Computed minimum optical phonon frequency, elastic constant C33, elastic constant C44 and longitudinal speed of sound for a set of crystals that contain mercury

Listed in this table are 7 crystals that contain mercury, together with their minimum optical phonon frequency, elastic constant C33, elastic constant C44 and longitudinal speed of sound. All values were calculated with Stillinger-Weber using LAMMPS.

```
crystal,min. optical phonon at Γ (cm⁻¹),C33 (GPa),C44 (GPa),longitudinal speed of sound (km/s)
Zn2Cd2HgS5 (R3m),44.9,130,30,4.9
Zn5HgTe3Se3 (P3m1),27.1,102,22,4.1
Cd4Hg2TeSe5 (P3m1),27.2,91,22,3.5
Zn3Hg2Te5 (I-4m2),34.7,65,19,3.3
Cd2HgTe2S (P3m1),41.5,84,20,3.4
CdHg4S5 (I-4m2),45.2,96,32,3.8
Hg3TeSe2 (P6_3mc),19.9,76,15,2.9
```

Crystals with a higher longitudinal speed of sound tend, on the whole, to have a higher elastic constant C33 as well. An exception is found in Zn3Hg2Te5 and Hg3TeSe2. The longitudinal speed of sound of Zn3Hg2Te5 is higher (3.3 km/s against 2.9 km/s), but its elastic constant C33, at 65 GPa, is lower than that of Hg3TeSe2, at 76 GPa. At the upper end of the range in longitudinal speed of sound stands Zn2Cd2HgS5, with 4.9 km/s. At the lower end stands Hg3TeSe2, with 2.9 km/s.